The table lists minimum optical phonon frequency and formation energy for 9 crystals that contain molybdenum, calculated with optB88-vdW in VASP 6.6.1.

| crystal | structure | min. optical phonon at Γ (cm⁻¹) | formation energy (eV/atom) |
|---|---|---|---|
| MoPb2 | P6_222 | 43 | 0.71 |
| InMo3 | P4/mmm | 110 | 0.28 |
| NiMo | Pmma | 65 | -0.04 |
| TaW2Mo | Heusler | 162 | -0.08 |
| TiNbMo2 | Heusler | 176 | -0.10 |
| NbMo2 | I4/mmm | 183 | -0.10 |
| TiMo | Cmmm | 170 | -0.11 |
| AlRu2Mo | Heusler | 136 | -0.30 |
| MoSi2 | P6_222 | 193 | -0.31 |

Of all entries, MoPb2 shows the highest formation energy (0.71 eV/atom) and MoSi2 the lowest (-0.31 eV/atom). Formation energy and minimum optical phonon frequency tend to move in opposite directions: where formation energy is higher, minimum optical phonon frequency is usually lower. TiNbMo2 and AlRu2Mo go against this tendency. TiNbMo2 has the higher formation energy (-0.10 eV/atom against -0.30 eV/atom), yet its minimum optical phonon frequency is higher: 176 cm⁻¹ against 136 cm⁻¹.